### Films with (11-20) faces: work function and density of states near the Fermi level

Using CP2K with PBE, the work function and density of states near the Fermi level were calculated for 13 films with (11-20) faces, and the results are collected in the table below. A separate method, PBEsol, was used to relax the crystal structures before these calculations were made.

| crystal | crystal structure | film | work function (eV) | DOS within 0.2 eV of the Fermi level (states/eV per atom) |
|---|---|---|---|---|
| NbMoB4(11-20) | P6/mmm | 9.2 Å | 5.2 | 0.4 |
| Au5Pd3Pt2(11-20) | – | 7 Å, Pt at the surface | 5.1 | 1.0 |
| PdIr(11-20) | R-3m | 8.2 Å | 4.7 | 1.5 |
| IrRu(11-20) | WC type | 6.8 Å | 4.7 | 1.4 |
| Nb2CoCuSn2(11-20) | P3m1 | 6.5 Å | 4.5 | 0.8 |
| HfMoN2(11-20) | P-6m2 | 8.8 Å | 4.1 | 0.4 |
| Ti3Ta2AlC3(11-20) | – | 9 Å, Al at the surface | 3.9 | 0.6 |
| HfTiN2(11-20) | P-6m2 | 7.6 Å | 3.7 | 0.6 |
| LaNi2Si(11-20) | R-3m | 8.0 Å | 3.7 | 0.8 |
| HfWC(11-20) | P3m1 | 4.6 Å | 3.5 | 0.6 |
| Zr2SnC(11-20) | P6_3/mmc | 8.4 Å | 3.5 | 0.5 |
| Zr2SeC(11-20) | R-3m | 3.5 Å | 3.3 | 0.8 |
| Y(11-20) | hcp | 10.8 Å | 2.9 | 1.9 |

For this set of crystals, the work function does not follow the density of states near the Fermi level in any obvious way. Taking only the 3 crystals that contain hafnium, the mean density of states near the Fermi level comes out as 0.5 states/eV per atom, compared with 1.0 states/eV per atom for the remaining ones.